### Calculated mean nearest-neighbour distance, density and formation energy of crystals that contain zirconium

We compute the mean nearest-neighbour distance, density and formation energy of 13 crystals that contain zirconium with LDA, using CP2K, and collect the results in the table below. The mean atomic mass column reflects the composition only and is not a result of the calculations.

```
crystal      structure  mean nearest-neighbour distance (Å)  density (g/cm³)  formation energy (eV/atom)  mean atomic mass (u)
ZrSnTe4            I-4                                 2.74             5.65                      -0.237                   120
ZrTiTe4           P2/m                                 2.77             6.66                      -0.837                   108
Zr10AlGaSn6      P-31m                                 2.82             7.81                      -0.711                    96
ZrTiSe4           P2/m                                 2.56             5.76                      -1.268                    76
Zr3Ti3In2C2       P4mm                                 2.31             6.81                      -0.589                    67
ZrSiGe            F222                                 2.67             6.41                      -0.607                    64
ZrSi              Pnma                                 2.57             5.85                      -1.019                    60
Zr2CO            Fd-3m                                 2.27             7.26                      -2.053                    53
ZrTi2N            Cmmm                                 2.09             5.83                      -1.274                    50
ZrTiSi2         P2_1/m                                 2.51             5.19                      -0.894                    49
ZrO2          P4_2/nmc                                 2.07             6.34                      -3.824                    41
ZrZnO3             R3c                                 1.99             6.01                      -2.855                    41
Zr3Si2GeN8          Pm                                 1.83             4.58                      -1.329                    37
```

A higher mean atomic mass mostly goes with a higher formation energy in this set. One exception is ZrTiTe4: its mean atomic mass is higher than that of Zr3Ti3In2C2 (108 u against 67 u), yet its formation energy is lower (-0.837 eV/atom against -0.589 eV/atom). Another exception involves ZrSiGe and ZrTiSe4. Here ZrTiSe4 shows the higher mean atomic mass, 76 u against 64 u, and nevertheless a lower formation energy, -1.268 eV/atom against -0.607 eV/atom for ZrSiGe. ZrSnTe4 has the highest formation energy in the table (-0.237 eV/atom), and ZrO2 has the lowest formation energy (-3.824 eV/atom). Averaged over the 3 crystals that contain oxygen, the formation energy is -2.911 eV/atom. The other crystals give a mean of -0.876 eV/atom.